# Poisson's ratio, formation energy and Debye temperature of crystals of space group Pmn2_1

For 19 crystals of space group Pmn2_1, the Poisson's ratio, formation energy and Debye temperature were calculated with PET-OMat-S using UPET, and the results are collected in the table.

| crystal | Poisson's ratio | formation energy (eV/atom) | elastic Debye temperature (K) |
|---|---|---|---|
| Cu2PdSn | 0.360 | -0.21 | 267.74 |
| AlNi2As | 0.356 | -0.40 | 347.82 |
| NiPdSi2 | 0.335 | -0.45 | 400.97 |
| CoPdGe2 | 0.333 | -0.28 | 332.22 |
| ZrCoSi2 | 0.311 | -0.64 | 461.51 |
| NiRuGe2 | 0.308 | -0.26 | 382.87 |
| CoNiB2 | 0.308 | -0.31 | 681.73 |
| NiIrSi2 | 0.305 | -0.60 | 414.81 |
| Mn2AlBi | 0.297 | 0.18 | 220.60 |
| K2Na2PCl | 0.285 | -0.83 | 208.09 |
| Ti2NiPtSi2 | 0.285 | -0.91 | 458.51 |
| ScTaGa2 | 0.281 | -0.35 | 334.01 |
| In2AsP | 0.272 | -0.23 | 260.09 |
| NiRu5 | 0.272 | 0.07 | 500.79 |
| Zn3TeN4 | 0.270 | 0.20 | 481.79 |
| Ta2NbCrP4 | 0.264 | -0.76 | 458.67 |
| AlGaPN | 0.257 | -0.46 | 530.61 |
| ScNbSi2 | 0.238 | -0.71 | 543.89 |
| FeTeSe | 0.231 | -0.25 | 386.04 |

Zn3TeN4 gave the highest formation energy of all the crystals listed (0.20 eV/atom), and Ti2NiPtSi2 gave the lowest formation energy (-0.91 eV/atom). In this table, the Debye temperature and the formation energy showed no clear relation. The 5 crystals that contain silicon had a mean formation energy of -0.66 eV/atom, against -0.28 eV/atom for the remaining crystals.